# Crystals that contain indium and their calculated minimum direct gap, density and effective hole mass

We list 7 crystals that contain indium in the table below. Each row shows the minimum direct gap, density and effective hole mass of one crystal. These values were computed with rev-vdW-DF2 in VASP 6.6.1.

```
crystal           minimum direct gap (eV)  density (g/cm³)  hole mass (mₑ)
In2Ge2S5 (P-3m1)                    0.776              4.6            0.73
AlInTeSe (P3m1)                     0.338              4.7            0.33
YGa4InN6 (P3m1)                     0.707              5.9            0.58
GaInS2 (P6_3mc)                     0.867              4.3            0.29
AlIn7S8 (Cm)                        0.861              4.3            0.29
GaInS2 (P3m1)                       0.832              4.3            0.33
Ga7InSe7S (P3m1)                    0.631              4.9            0.20
```

As a rule, a higher density goes with a smaller minimum direct gap in this table. YGa4InN6 and AlInTeSe go against this tendency. The density of YGa4InN6 is higher, at 5.9 g/cm³ against 4.7 g/cm³. Yet its minimum direct gap is larger, at 0.707 eV against 0.338 eV.